The following table contains calculated values of distance to the site's neighbours and change in volume per atom for 8 antimony-doped crystals. The calculations were carried out in VASP 6.6.1 with PBE.

| crystal | crystal structure | defect | mean distance to neighbours (Å) | change in volume (%) |
|---|---|---|---|---|
| C | diamond | Sb-doped, cell of 54 atoms | 1.898 | 6.2 |
| YHSe | P-6m2 | Sb-doped, cell of 24 atoms | 3.011 | 2.3 |
| TaNbN2 | Cm | Sb-doped, cell of 24 atoms | 2.427 | 2.2 |
| LaRuSi | P4/nmm | Sb-doped, cell of 24 atoms | 2.674 | 2.0 |
| V6OsGe | Pm-3 | Sb-doped, cell of 32 atoms | 2.747 | 1.4 |
| ZnSnO3 | R32 | Sb-doped, cell of 40 atoms | 2.056 | 0.9 |
| Se | P3_121 | Sb-doped, −0.8% biaxial strain in the (0001) plane, cell of 27 atoms | 2.672 | 0.7 |
| Ti6Sn2B | P-62m | Sb-doped, cell of 27 atoms | 2.844 | −0.3 |

No clear relation between distance to the site's neighbours and change in volume per atom can be seen in this table. For Sb-doped C, the change in volume per atom is largest in the table, at 6.2 %. For Sb-doped Ti6Sn2B, it is smallest, at −0.3 %.